## Calculated values of maximum atomic spin moments for crystals of space group I4/mmm that contain oxygen

The table reports maximum atomic spin moments for 10 crystals of space group I4/mmm that contain oxygen. These values were not measured but calculated, with PBE in CP2K. The column of mean atomic masses is given by the formula of each crystal rather than by the calculations.

| crystal | mean atomic mass (u) | max. spin moment of an atom (μB) |
|---|---|---|
| Sr3V2O7 | 39.73 | 0.88 |
| Sr3Fe2O6 | 42.78 | 4.03 |
| VO | 33.47 | 2.67 |
| Sr2FeO4 | 42.15 | 3.04 |
| Rb2NiO2 | 52.33 | 1.15 |
| Sr2MnO4 | 42.02 | 2.69 |
| K2NiO2 | 33.78 | 1.17 |
| Sr2RhO4 | 48.88 | 0.67 |
| Mn2Bi2Se2O3 | 81.53 | 4.28 |
| Na2NiO2 | 27.33 | 1.21 |

Within this set, the mean atomic mass cannot be inferred from the maximum atomic spin moment, as no clear trend connects the two. The maximum atomic spin moment diminishes monotonically as one element is moved down its group: Na2NiO2 1.21 μB, K2NiO2 1.17 μB, Rb2NiO2 1.15 μB. The 3 crystals that contain nickel have a mean maximum atomic spin moment of 1.18 μB, compared with 2.61 μB for the remaining crystals.